Below are calculated change in volume per atom, substitution energy and distance to the site's neighbours for 7 point defects in crystals that contain magnesium. Method: PET-MAD-S 1.6, program: UPET.

| crystal | crystal structure | defect | change in volume (%) | substitution energy (eV) | mean distance to neighbours (Å) |
|---|---|---|---|---|---|
| MgSe | rock salt | As-doped, cell of 32 atoms | 0.31 | 2.6 | 2.672 |
| Mg2Cd3Te5 | R3m | In-doped, cell of 30 atoms | 0.88 | 1.6 | 2.847 |
| MgZn2 | cubic Laves | Ti-doped, cell of 24 atoms | -0.53 | -0.2 | 2.981 |
| CaMg2 | P6_3/mmc | Sc-doped, cell of 36 atoms | -1.88 | 0.6 | 3.621 |
| Li3Mg2 | P3m1 | Cu-doped, cell of 40 atoms | -2.64 | 0.6 | 2.965 |
| Mg2Pb | antifluorite | Cu-doped, cell of 24 atoms | -1.93 | 1.1 | 2.901 |
| MgB2 | P6/mmm | Ga-doped, cell of 72 atoms | 2.56 | 1.8 | 2.009 |

Distance to the site's neighbours and substitution energy tend to move in opposite directions here. The crystals with a larger distance to the site's neighbours mostly show a lower substitution energy. As-doped MgSe and Ga-doped MgB2 go against this. As-doped MgSe has the larger distance to the site's neighbours of the two (2.672 Å against 2.009 Å), yet its substitution energy is higher: 2.6 eV against 1.8 eV. As-doped MgSe has the highest substitution energy in the table at 2.6 eV, and Ti-doped MgZn2 the lowest at -0.2 eV. These are neutral defects, and the energies assume atoms are taken from or returned to the pure elements.